# Summary of density of states near the Fermi level and surface energy across films with (0001) faces

Below are density of states near the Fermi level and surface energy of 15 films with (0001) faces. All values come from PBE calculations run in FLEUR.

```
crystal,crystal structure,film,DOS within 0.2 eV of the Fermi level (states/eV per atom),surface energy (J/m²)
Ru(0001),hcp,8.6 Å,1.264,2.670
Fe3Co2(0001),R-3m,8.2 Å,0.830,2.618
Fe3Ni2(0001),R-3m,12.3 Å,1.302,2.246
Co(0001),P6_3/mmc,18.2 Å,0.884,2.096
Ti(0001),hcp,4.6 Å,2.069,1.869
NbGe2(0001),P6_222,11.4 Å,0.775,1.738
Al3Ni2(0001),P-3m1,9.8 Å,0.267,1.677
AlCo2Si2(0001),P-3m1,9.3 Å,0.277,1.597
Ga3Ni2(0001),P-3m1,14.8 Å,0.285,1.354
Cu(0001),hcp,12.6 Å,0.353,1.309
Pd(0001),hcp,9.3 Å,2.332,1.249
In3Pd2(0001),P-3m1,16.9 Å,0.384,0.855
Li5Sn2(0001),R-3m,13.2 Å,0.504,0.732
La(0001),hcp,18.2 Å,2.115,0.715
Cs(0001),hcp,17.6 Å,1.254,0.069
```

The surface energy is highest for Ru(0001) and lowest for Cs(0001), at 2.670 J/m² and 0.069 J/m². Knowing the surface energy of a crystal here says little about its density of states near the Fermi level. Crystals that contain cobalt, 3 in all, show a mean surface energy of 2.104 J/m². For the others the mean is 1.374 J/m².